## The calculated volume per atom, longitudinal speed of sound, formation energy and bulk modulus of a set of crystals of four elements

The table below lists the volume per atom, longitudinal speed of sound, formation energy and bulk modulus of 8 crystals of four elements, all calculated with MACE-MPA-0 in MACE 0.3.16.

```
crystal            volume per atom (Å³)  longitudinal speed of sound (km/s)  formation energy (eV/atom)  bulk modulus (GPa)
Ca8Bi4SO (Cmmm)                    29.7                                3.96                       −1.37                39.1
Ba6GeSnO2 (Fm-3m)                  32.3                                3.68                       −1.38                41.5
NaLi2CuO2 (I4mm)                   12.1                                5.69                       −1.46                59.8
Ga3InSbP3 (R3m)                    24.4                                4.91                       −0.26                66.2
Ga6SbAs2P3 (Pm)                    23.1                                4.97                       −0.33                67.9
Li2TaNbO6 (Pmm2)                   13.0                                5.91                       −2.70               100.5
HfCrCN (Cm)                        10.0                                6.11                       −0.76               235.1
CoCuPtMo9 (P4mm)                   14.9                                5.23                        0.09               237.8
```

Where the longitudinal speed of sound is higher, the bulk modulus is usually higher as well. The comparison of NaLi2CuO2 with Ga6SbAs2P3 goes against the trend. With 5.69 km/s to 4.97 km/s, NaLi2CuO2 has the higher longitudinal speed of sound, but with 59.8 GPa to 67.9 GPa, its bulk modulus is the lower of the two. If the table is split in two, the 4 crystals that contain oxygen average 60.2 GPa in bulk modulus, while the remaining ones average 151.8 GPa.